Calculated mean nearest-neighbour distance, density and bulk modulus for crystals of two elements

For 11 crystals of two elements, PBEsol calculations in VASP yield the mean nearest-neighbour distance, density and bulk modulus shown in the table. The mean atomic mass column reflects the formula of each crystal, not a computed value.

| crystal | mean nearest-neighbour distance (Å) | density (g/cm³) | mean atomic mass (u) | bulk modulus (GPa) |
|---|---|---|---|---|
| Si3Pb (Fmm2) | 2.426 | 4.734 | 73 | 61.02 |
| KSb2 (cubic Laves) | 3.404 | 4.976 | 94 | 36.80 |
| GaIr (CsCl type) | 2.617 | 15.771 | 131 | 245.41 |
| Mg3P (Cu3Au type) | 2.976 | 2.314 | 26 | 52.86 |
| Al5Mo (P6_322) | 2.738 | 4.213 | 38 | 127.08 |
| ZrV3 (Fm-3m) | 2.690 | 6.759 | 61 | 155.73 |
| V3S2 (R32) | 2.261 | 5.206 | 43 | 166.87 |
| GeC3 (P-4m2) | 1.715 | 5.299 | 27 | 267.86 |
| Mn3Sb (Cu3Au type) | 2.658 | 8.962 | 72 | 196.68 |
| Al2Cu (Cmcm) | 2.671 | 4.554 | 39 | 105.99 |
| Ga12Mo (Im-3) | 2.742 | 7.241 | 72 | 82.39 |

A higher bulk modulus usually goes with a smaller mean nearest-neighbour distance in this set. ZrV3 and Si3Pb go the other way. ZrV3 has the higher bulk modulus, 155.73 GPa against 61.02 GPa, and still its mean nearest-neighbour distance is larger, 2.690 Å against 2.426 Å. The bulk modulus ranges from 36.80 GPa for KSb2 up to 267.86 GPa for GeC3.